UPET 0.3.1 was used to compute the bulk modulus, volume per atom and maximum zone-centre phonon frequency without LO shift of 14 crystals of space group R-3m with PET-OMat-S+D3(BJ). The table collects the results.

| crystal | bulk modulus (GPa) | volume per atom (Å³) | max. phonon at Γ, no LO shift (cm⁻¹) |
|---|---|---|---|
| Si3Ge3N8 | 265.81 | 9.087 | 897.69 |
| ZnSiN2 | 257.74 | 8.555 | 734.06 |
| Hf3Si3N8 | 231.99 | 10.720 | 898.17 |
| SiGe5N8 | 226.99 | 9.700 | 836.32 |
| Y2Sc3N5 | 181.86 | 12.469 | 611.49 |
| MgGeN2 | 179.44 | 9.415 | 691.69 |
| Y2In3N5 | 165.36 | 13.365 | 565.20 |
| MgSnN2 | 164.91 | 11.197 | 595.02 |
| MgPbN2 | 139.01 | 12.406 | 489.05 |
| As2Te2Se | 44.80 | 25.728 | 228.90 |
| Bi2TeS2 | 38.50 | 28.018 | 221.12 |
| Sb4Te5Se | 35.65 | 30.589 | 180.14 |
| Cs4MnAs2Cl12 | 16.64 | 29.362 | 317.20 |
| Cs2BrCl | 12.47 | 45.190 | 113.21 |

Si3Ge3N8 has the highest bulk modulus in the table, at 265.81 GPa. Cs2BrCl has the lowest, at 12.47 GPa. In most cases, the crystal with the higher maximum zone-centre phonon frequency without LO shift also has the higher bulk modulus. Cs4MnAs2Cl12 and Bi2TeS2 go against the trend. The maximum zone-centre phonon frequency without LO shift is 317.20 cm⁻¹ for Cs4MnAs2Cl12 and 221.12 cm⁻¹ for Bi2TeS2. But the bulk modulus is 16.64 GPa for Cs4MnAs2Cl12 and 38.50 GPa for Bi2TeS2, so it is lower for Cs4MnAs2Cl12. On average, the bulk modulus is 201.46 GPa for the 9 crystals that contain nitrogen, and 29.61 GPa for the others.